Calculated values: band gap and effective electron mass of crystals that contain oxygen

Calculations with PBEsol, performed in VASP, provide the band gap and effective electron mass of the 9 crystals that contain oxygen shown below.

```
crystal,structure,band gap (eV),electron mass (mₑ)
Si3CO8,R3m,5.07,0.6
LaHO2,P2_1/m,3.84,0.5
MgTa2O6,Cmmm,2.49,0.9
InBiO3,R32,1.67,0.5
K2SrNiN6O12,Fm-3,1.08,3.7
Mn4ZnCdO8,F222,0.75,0.9
GaIn2Cu3O6,C2/m,0.46,0.5
NaFeAs2O6,R3,0.36,1.5
CoCuSeO,R3m,0.36,0.5
```

For the crystals listed, the band gap varies without any clear dependence on the effective electron mass.

Measured band gaps are usually larger than those obtained with PBEsol.